The following table gives calculated values for the ionisation energy and effective electron mass of 9 sheets that contain antimony. All values come from r2SCAN calculations performed in GPAW.

```
crystal       ionisation energy (eV)  electron mass (mₑ)
BaSb2Te4                       5.560               0.131
Bi3SbTe6                       5.445               0.109
BiSbSe3                        5.804               0.139
Sb2Te2S                        5.450               0.173
GeBiSbSe4                      5.550               0.134
BiSbTe2Se                      5.345               0.115
BiSbTe3                        5.362               0.113
Bi2Sb2Te4SeS                   5.351               0.119
GeBiSbTe4                      5.142               0.112
```

Among the crystals in the table, BiSbSe3 has the highest ionisation energy, at 5.804 eV, while GeBiSbTe4 has the lowest, at 5.142 eV. As a rule, those crystals whose ionisation energy is higher also have an effective electron mass that is larger.

Not every crystal fits. Bi3SbTe6 has a higher ionisation energy than BiSbTe2Se (5.445 eV against 5.345 eV), but a smaller effective electron mass (0.109 mₑ against 0.115 mₑ). With ionisation energies of 5.445 eV and 5.450 eV, Bi3SbTe6 and Sb2Te2S are almost alike in this respect, whereas their effective electron masses, 0.109 mₑ and 0.173 mₑ, are clearly apart.